Films that contain titanium, calculated density of states near the Fermi level and work function

Calculated density of states near the Fermi level and work function for 9 films that contain titanium. Method SCAN, program GPAW. Input structures: relaxed with PBEsol.

| crystal | crystal structure | film | DOS within 0.2 eV of the Fermi level (states/eV per atom) | work function (eV) |
|---|---|---|---|---|
| Ti3H4Cl2(101) | – | 8 Å, Cl at the surface | 0.3 | 3.814 |
| Hf2Ti3Si10(001) | – | 11 Å, Hf at the surface | 0.4 | 3.582 |
| TiWC2(11-20) | – | 8 Å, Ti at the surface | 0.5 | 4.133 |
| TiSi2(001) | – | 11 Å, Ti at the surface | 0.5 | 3.797 |
| TiSi(010) | – | 12 Å, Ti at the surface | 0.6 | 3.628 |
| TiB(001) | Pnma | 9.1 Å | 0.6 | 3.752 |
| Ti2AlRu(110) | P4/mmm | 8.8 Å | 0.8 | 4.607 |
| TiAl2(111) | fluorite | 17.8 Å | 0.8 | 4.546 |
| TiMoN(110) | I4_1md | 5.9 Å | 0.9 | 3.548 |

Of all entries, TiMoN(110) has the highest density of states near the Fermi level and Ti3H4Cl2(101) the lowest (0.9 states/eV per atom and 0.3 states/eV per atom). The table gives no clear link between density of states near the Fermi level and work function.